This table lists the work function, net spin moment per atom and density of states near the Fermi level of 7 films that contain boron. All values were calculated with PBEsol in GPAW.

| crystal | crystal structure | film | work function (eV) | net moment per atom (μB) | DOS within 0.2 eV of the Fermi level (states/eV per atom) |
|---|---|---|---|---|---|
| FeNi3B2(110) | Fmm2 | 3.6 Å | 4.674 | 0.511 | 0.858 |
| CrB(001) | Cmcm | 8.7 Å | 4.820 | 0.194 | 0.757 |
| CoNiB(110) | Fmmm | 5.3 Å | 4.871 | 0.320 | 1.047 |
| Ti3BSe2(100) | – | 10 Å, B at the surface | 5.043 | 0.079 | 0.728 |
| MnCoB2(100) | Pmn2_1 | 4.5 Å | 5.075 | 0.568 | 0.560 |
| FeNiB2(010) | Pmc2_1 | 3.9 Å | 5.315 | 0.488 | 0.526 |
| CrB2(11-20) | – | 7 Å, Cr at the surface | 5.609 | 0.126 | 0.608 |

- CrB2(11-20) has the largest work function in the table, at 5.609 eV. FeNi3B2(110) has the smallest work function, at 4.674 eV.
- Compare the density of states near the Fermi level with the work function. On the whole, a higher density of states near the Fermi level comes with a smaller work function.
- Take CoNiB(110) and FeNi3B2(110). The density of states near the Fermi level of CoNiB(110) is higher, 1.047 states/eV per atom against 0.858 states/eV per atom. But its work function is larger, 4.871 eV against 4.674 eV.